# Band gap, maximum instantaneous d-shell moment and maximum lasting d-shell moment of crystals of space group C2/m

Below are the band gap, maximum instantaneous d-shell moment and maximum lasting d-shell moment of 7 crystals of space group C2/m. They were calculated with w2dynamics 1.1.5 on the bands of Quantum ESPRESSO 7.5, using PBEsol+DMFT. These calculations started from structures that had already been relaxed with HSE06. The calculations assume a paramagnet at 600 K. The mean atomic mass required no calculation. It was determined from the formula of each crystal.

```
crystal    mean atomic mass (u)  band gap (eV)  max. instantaneous moment of a d shell (μB)  max. lasting moment of a d shell (μB)
Co2As2O7                   34.5           3.30                                         2.94                                   2.92
V2Zn2O7                    31.3           2.70                                         1.47                                   0.00
Sr2ScRuO6                  41.7           1.06                                         2.65                                   2.33
Mn2As2O7                   33.8           3.33                                         4.88                                   4.87
Ba2CuP2O8                  40.6           3.79                                         0.94                                   0.86
NbAlO4                     30.6           4.89                                         1.37                                   0.00
Ca2LuRuO6                  45.2           0.89                                         2.69                                   2.38
```

- Mean atomic mass and band gap tended to move in opposite directions: where the mean atomic mass was higher, the band gap was mostly smaller.
- Ba2CuP2O8 was an exception when compared with V2Zn2O7. Its mean atomic mass was higher, 40.6 u against 31.3 u, and yet its band gap was larger, 3.79 eV against 2.70 eV.
- NbAlO4 had the largest band gap in the table (4.89 eV), and Ca2LuRuO6 had the smallest band gap (0.89 eV).